Here we compare 9 crystals of the Cu3Au type that contain platinum. For each one the table gives the elastic constant C11, lattice parameter a and Young's modulus. The values come from PET-MAD-S 1.6 calculations in UPET.

```
crystal  C11 (GPa)  a (Å)  Young's modulus (GPa)
Pt3Sn        217.9  4.018                  133.8
CdPt3        225.2  4.009                  141.2
YPt3         231.4  4.107                  180.0
Cu3Pt        232.8  3.685                  192.3
AgPt3        238.7  3.972                  128.9
InPt3        241.4  4.015                  171.1
ZnPt3        264.5  3.895                  184.7
GaPt3        277.7  3.909                  183.7
AlPt3        301.5  3.897                  238.6
```

- AlPt3 has the highest Young's modulus in the table, at 238.6 GPa. AgPt3 has the lowest, at 128.9 GPa.
- As a rule, a larger lattice parameter a comes with a lower Young's modulus. The rule is a tendency, not a law.
- AgPt3 has a lattice parameter a of 3.972 Å and a Young's modulus of 128.9 GPa. YPt3 has a larger lattice parameter a, 4.107 Å. Its Young's modulus, 180.0 GPa, is nonetheless higher. This pair goes against the trend.
- Replace one element by the next one down its group: AlPt3 238.6 GPa, GaPt3 183.7 GPa, InPt3 171.1 GPa. The Young's modulus decreases at each step.